**Densities for a set of crystals of space group P-6m2**

The densities given here for 17 crystals of space group P-6m2 were calculated, with PBEsol as the method and the unnamed code as the code. The column with the mean atomic mass needs no calculation, since the formula fixes it.

```
crystal  mean atomic mass (u)  density (g/cm³)
Pt                      195.1             21.5
WC                       97.9             15.8
InSe                     96.9              5.5
Co3Sn2                   82.8              9.1
MoN                      55.0              9.2
Ca3Ge2                   53.1              3.1
SiGe                     50.4              3.9
Ti2InB2                  46.4              6.1
GaO                      42.9              5.2
Ti3Al                    42.6              4.3
TiS                      40.0              4.6
TiSi                     38.0              4.3
TiSi2                    34.7              4.0
KCdCO3F                  32.9              3.9
VN                       32.5              6.5
Si                       28.1              2.3
Na                       23.0              1.1
```

Of all entries, Pt has the highest density (21.5 g/cm³), while Na has the lowest (1.1 g/cm³). The mean atomic mass and the density broadly follow each other in this table: where one is higher, the other is mostly higher. Compare Ca3Ge2 and VN: Ca3Ge2 has a higher mean atomic mass, 53.1 u against 32.5 u, and still its density of 3.1 g/cm³ is lower than the 6.5 g/cm³ of VN. Density is the mean atomic mass divided by the volume per atom. The atoms of Ca3Ge2 are heavier than those of VN, yet Ca3Ge2 is less dense, because its volume per atom of 28.4 Å³ is larger than the 8.3 Å³ of VN. Although the mean atomic mass of WC (97.9 u) is close to that of InSe (96.9 u), their density differs clearly, 15.8 g/cm³ for WC and 5.5 g/cm³ for InSe.